The table below lists the minimum direct gap, ionisation energy and electron affinity of 7 films that contain nitrogen, all calculated with r2SCAN+D3(BJ) in VASP. These calculations start from structures previously relaxed with PBE.

```
crystal,crystal structure,film,minimum direct gap (eV),ionisation energy (eV),electron affinity (eV)
Al2GaAs2N(100),Imm2,3.8 Å,2.79,5.921,3.357
GaN(10-10),–,"11 Å, Ga at the surface",1.82,5.896,4.083
Ga3InN4(10-10),–,"11 Å, In at the surface",0.63,4.897,4.268
Zn3Si2GeN6(10-10),P31m,14.0 Å,0.74,5.106,4.364
Si3N4(0001),P6_3/m,4.4 Å,1.68,6.033,4.459
In2PN(11-20),P3m1,7.8 Å,0.85,5.448,4.606
Ge3N4(0001),P6_3/m,7.8 Å,1.03,6.185,5.154
```

The minimum direct gap is largest for Al2GaAs2N(100) (2.79 eV) and smallest for Ga3InN4(10-10) (0.63 eV). Crystals with a higher ionisation energy mostly show a larger minimum direct gap too, even if a few do not follow this pattern. One exception is Ge3N4(0001): its ionisation energy of 6.185 eV is higher than that of Al2GaAs2N(100) (5.921 eV), but its minimum direct gap, 1.03 eV, is smaller than the 2.79 eV of Al2GaAs2N(100). It is instructive to look at Al2GaAs2N(100) and GaN(10-10). Their ionisation energy hardly differs (5.921 eV, 5.896 eV), but the minimum direct gap of Al2GaAs2N(100) is 2.79 eV and that of GaN(10-10) is 1.82 eV.